The table below collects the calculated mean nearest-neighbour distance and density of 9 crystals that contain phosphorus, obtained with PBEsol in VASP. The mean atomic mass in the table is not a result of the calculations but follows from the formula.

```json
[
  {"crystal": "WSbP", "structure": "Cmc2_1", "mean nearest-neighbour distance (Å)": 2.48, "mean atomic mass (u)": 112.19, "density (g/cm³)": 10.36},
  {"crystal": "Ta3Nb3P4C2", "structure": "P-3m1", "mean nearest-neighbour distance (Å)": 2.38, "mean atomic mass (u)": 80.79, "density (g/cm³)": 9.45},
  {"crystal": "Na3PS4", "structure": "P-42_1c", "mean nearest-neighbour distance (Å)": 2.35, "mean atomic mass (u)": 28.52, "density (g/cm³)": 2.28},
  {"crystal": "Ag6AsPTe8", "structure": "Pm", "mean nearest-neighbour distance (Å)": 2.62, "mean atomic mass (u)": 110.87, "density (g/cm³)": 6.19},
  {"crystal": "GaAlP2", "structure": "Pm", "mean nearest-neighbour distance (Å)": 2.36, "mean atomic mass (u)": 39.66, "density (g/cm³)": 3.25},
  {"crystal": "Lu4PN3", "structure": "Pm-3m", "mean nearest-neighbour distance (Å)": 2.46, "mean atomic mass (u)": 96.61, "density (g/cm³)": 10.74},
  {"crystal": "K5AuP2", "structure": "P6_3/mmc", "mean nearest-neighbour distance (Å)": 2.90, "mean atomic mass (u)": 56.80, "density (g/cm³)": 2.98},
  {"crystal": "AlGaIn2As2P2", "structure": "Pm", "mean nearest-neighbour distance (Å)": 2.44, "mean atomic mass (u)": 67.27, "density (g/cm³)": 4.66},
  {"crystal": "LaFe4P12", "structure": "Im-3", "mean nearest-neighbour distance (Å)": 2.27, "mean atomic mass (u)": 43.18, "density (g/cm³)": 5.25}
]
```

- As a rule, the mean atomic mass tends to be higher where the mean nearest-neighbour distance is larger.
- One exception is K5AuP2: its mean nearest-neighbour distance is larger than that of Lu4PN3 (2.90 Å against 2.46 Å), yet its mean atomic mass, 56.80 u, is lower than that of Lu4PN3, 96.61 u.
- Despite almost equal mean nearest-neighbour distances, 2.38 Å for Ta3Nb3P4C2 and 2.36 Å for GaAlP2, the two differ clearly in mean atomic mass: 80.79 u against 39.66 u.

As with any calculations of this type, they do not establish that all of these crystals can be made, and some exist only on paper.